**Comparing density, minimum direct gap and mean nearest-neighbour distance across crystals of space group Fm-3m**

We calculated the density, minimum direct gap and mean nearest-neighbour distance of 10 crystals of space group Fm-3m with MS2. The calculations were run in VASP. The results are in the table. The mean atomic mass is fixed by the formula. The calculations do not change it.

| crystal | density (g/cm³) | minimum direct gap (eV) | mean nearest-neighbour distance (Å) | mean atomic mass (u) |
|---|---|---|---|---|
| Li6MgCl8 | 2.2 | 7.03 | 2.5152 | 23 |
| Sr2VAlO6 | 5.3 | 1.57 | 2.0504 | 35 |
| Sr2NbAlO6 | 5.4 | 3.09 | 2.0870 | 39 |
| K2TaNbO6 | 5.8 | 1.92 | 2.1661 | 45 |
| Sr2TaAlO6 | 6.7 | 3.83 | 2.0854 | 48 |
| Ba2ZrHfO6 | 7.3 | 3.63 | 2.2541 | 64 |
| Li6MgI8 | 4.2 | 4.08 | 2.9497 | 72 |
| Cs2AgBiCl6 | 4.2 | 2.94 | 2.9222 | 80 |
| Tl2SnCl6 | 4.9 | 3.07 | 2.6805 | 82 |
| Cs2AgBiBr6 | 4.9 | 2.47 | 3.0491 | 106 |

Of all the crystals, Cs2AgBiBr6 has the largest mean nearest-neighbour distance (3.0491 Å). Sr2VAlO6 has the smallest mean nearest-neighbour distance (2.0504 Å). Crystals with a higher mean atomic mass mostly have a larger mean nearest-neighbour distance as well. This is a trend, not a strict rule. Sr2TaAlO6 and Li6MgCl8 go against this trend. The mean atomic mass of Sr2TaAlO6 is higher (48 u against 23 u). But its mean nearest-neighbour distance is smaller (2.0854 Å against 2.5152 Å). In the series Sr2VAlO6 2.0504 Å, Sr2NbAlO6 2.0870 Å, Sr2TaAlO6 2.0854 Å, one element moves down its group. The mean nearest-neighbour distance does not change in one direction only.